## Crystals of three elements: calculated minimum optical phonon frequency, volume per atom and bulk modulus

In a series of VASP calculations with PBEsol, the minimum optical phonon frequency, volume per atom and bulk modulus were determined for 9 crystals of three elements, and the table summarizes the outcome.

```
crystal                min. optical phonon at Γ (cm⁻¹)  volume per atom (Å³)  bulk modulus (GPa)
Ga3In2Sb5 (Imm2)                                  31.4                 30.90                  47
NaAu2N (P4/mmm)                                 -140.9                 20.93                  68
ScAlAs2 (P4/mmm)                                 -38.5                 19.31                  87
LiInS2 (R-3m)                                    147.3                 18.31                  54
NbRhGe (half-Heusler)                            202.9                 17.17                 193
TaInO4 (P2/c)                                    106.2                 12.11                 181
Sr2SiO4 (I4/mmm)                                 146.5                 11.93                 140
ZrNbO4 (P-4m2)                                    69.5                 10.68                 204
Ni6Cu2C (Fm-3m)                                  119.6                 10.17                 218
```

The calculated volume per atom reaches its largest value for Ga3In2Sb5, namely 30.90 Å³, and its smallest for Ni6Cu2C, namely 10.17 Å³. A general tendency emerges from the data, in that a smaller volume per atom is usually found in crystals with a higher bulk modulus. Not all crystals follow the trend, as NbRhGe and Sr2SiO4 show. The bulk modulus is higher for NbRhGe (193 GPa versus 140 GPa), but the volume per atom of NbRhGe, 17.17 Å³, is larger than that of Sr2SiO4, 11.93 Å³.

The phonon frequencies are listed in the table below, and any negative value in it is to be read as an imaginary frequency. An imaginary frequency indicates that the structure, as computed, is not stable in this form.